Density, mean nearest-neighbour distance and effective hole mass for a set of crystals of space group Cm that contain germanium

The table below holds the density, mean nearest-neighbour distance and effective hole mass for 10 crystals of space group Cm that contain germanium. All values are computed with r2SCAN in VASP.

```
crystal,density (g/cm³),mean nearest-neighbour distance (Å),hole mass (mₑ)
ZrSi4Ge2SnO16,5.4,1.831,1.525
Ge3C5,5.6,1.777,0.427
Ge2Bi2Te4S,6.2,2.728,0.336
Ge3PbTe4,6.5,2.846,0.241
CsGeBrCl2,3.5,2.705,0.216
Si7Ge,2.7,2.355,0.206
Ge4SnTe5,6.0,2.837,0.166
Ge3Sb2Te3S3,5.0,2.557,0.159
Ge4Te3Se,5.8,2.706,0.154
Ge4Sn4Te7Se,6.0,2.835,0.146
```

Crystals with a larger mean nearest-neighbour distance mostly have a higher density as well. Compare CsGeBrCl2 with Ge3C5. With 2.705 Å against 1.777 Å, CsGeBrCl2 has a larger mean nearest-neighbour distance, yet its density of 3.5 g/cm³ is lower than the 5.6 g/cm³ of Ge3C5. For Ge2Bi2Te4S I get a mean nearest-neighbour distance of 2.728 Å and for CsGeBrCl2 one of 2.705 Å, nearly the same. The density, however, is 6.2 g/cm³ for Ge2Bi2Te4S and 3.5 g/cm³ for CsGeBrCl2.